This table holds calculated values of the density of states near the Fermi level and minimum optical phonon frequency for 11 crystals that contain germanium. All calculations used r2SCAN and were run in the unnamed code.

```
crystal   structure  DOS within 0.2 eV of the Fermi level (states/eV per atom)  min. optical phonon at Γ (cm⁻¹)
HfSi4Ge5      I-4m2                                                      0.158                            13.25
AlNi4Ge3      Im-3m                                                      0.375                            19.66
LaIr3Ge2     P6/mmm                                                      0.305                            49.23
GeSn4C3       P-4m2                                                      0.083                            59.31
LaCd2Ge2      P-3m1                                                      0.469                            60.82
SrAgGe3        I4mm                                                      0.242                            72.30
LuNi2Ge2     I4/mmm                                                      0.602                            78.48
Ta2SiGe        Pmm2                                                      0.343                           126.74
MoSiGe         I4mm                                                      0.083                           198.32
TiCo2Ge     Heusler                                                      0.206                           219.20
MnCo2Ge     Heusler                                                      0.317                           222.09
```

We see no clear connection between the density of states near the Fermi level and the minimum optical phonon frequency among these crystals.